Listed below are 8 point defects in crystals that contain aluminium. For each, the outward shift of the neighbours and maximum shift of a host atom were obtained by calculation with PBEsol in GPAW.

| crystal | crystal structure | defect | mean outward shift of neighbours (Å) | max. shift of a host atom (Å) |
|---|---|---|---|---|
| Al3InP4 | P-43m | P vacancy, cell of 31 atoms | -0.2 | 0.78 |
| Al2PN | P3m1 | Al-on-P antisite, cell of 36 atoms | 0.0 | 0.54 |
| Al4CuRu | P4/mmm | Cu vacancy, cell of 23 atoms | 0.0 | 0.01 |
| AlP | zinc blende | P-on-Al antisite, cell of 32 atoms | 0.0 | 0.02 |
| AlGa2As3 | P3m1 | Al-on-As antisite (next to 4 Ga), cell of 24 atoms | 0.0 | 0.07 |
| AlGa5As6 | Cm | As-on-Ga antisite (site 3 of 5), cell of 24 atoms | 0.1 | 0.12 |
| LiAlS2 | P3m1 | S-on-Li antisite, cell of 36 atoms | 0.1 | 0.15 |
| Ga3AlAs4 | I-42m | As-on-Al antisite, cell of 40 atoms | 0.1 | 0.13 |

For the crystals in the table, the outward shift of the neighbours does not follow the maximum shift of a host atom in any evident way. Of the crystals listed, 3 contain phosphorus. Their mean maximum shift of a host atom is 0.45 Å, while that of the others is 0.10 Å.